This table collects calculated density and minimum direct gap for 6 crystals that contain iodine, obtained with PBEsol in the unnamed code.

| crystal | structure | density (g/cm³) | minimum direct gap (eV) |
|---|---|---|---|
| LuI3 | ReO3 type | 4.6 | 2.66 |
| MgI2 | CdI2 type | 4.9 | 3.69 |
| CrI3 | BiI3 type | 6.0 | 1.06 |
| CdI2 | CdI2 type | 6.2 | 2.56 |
| PbI2 | 2H-MoS2 type | 6.7 | 2.01 |
| Ag3SI | Pm-3m | 6.9 | 0.88 |

The values of density span from 6.9 g/cm³ for Ag3SI down to 4.6 g/cm³ for LuI3. The density tends to fall as the minimum direct gap rises across the table. Compared with LuI3, MgI2 goes against the tendency. Its minimum direct gap is larger (3.69 eV against 2.66 eV), but its density is higher (4.9 g/cm³ against 4.6 g/cm³).